# Calculated mean nearest-neighbour distance, density and band gap for crystals of space group R3m

For 7 crystals of space group R3m, mean nearest-neighbour distance, density and band gap were calculated with r2SCAN using the unnamed plane-wave code. The results are given below.

| crystal | mean nearest-neighbour distance (Å) | density (g/cm³) | band gap (eV) |
|---|---|---|---|
| Ta3AlNi8 | 2.4788 | 11.620 | 0.000 |
| TiVSiC | 2.1922 | 4.720 | 0.000 |
| Ga2In2Sb3N | 2.4877 | 5.635 | 0.000 |
| Cd5Te2Se3 | 2.6902 | 5.589 | 0.591 |
| GaInAsP | 2.4336 | 4.970 | 0.745 |
| MgZn2Cd2Te5 | 2.7207 | 5.241 | 1.297 |
| MgCd4Te5 | 2.8268 | 5.282 | 1.388 |

In general, where the mean nearest-neighbour distance is larger, the band gap is larger too. Compare Ga2In2Sb3N (mean nearest-neighbour distance 2.4877 Å, band gap 0.000 eV) with GaInAsP (mean nearest-neighbour distance 2.4336 Å, band gap 0.745 eV). Here the crystal with the larger mean nearest-neighbour distance has the smaller band gap. Mean nearest-neighbour distance ranges from 2.1922 Å for TiVSiC to 2.8268 Å for MgCd4Te5.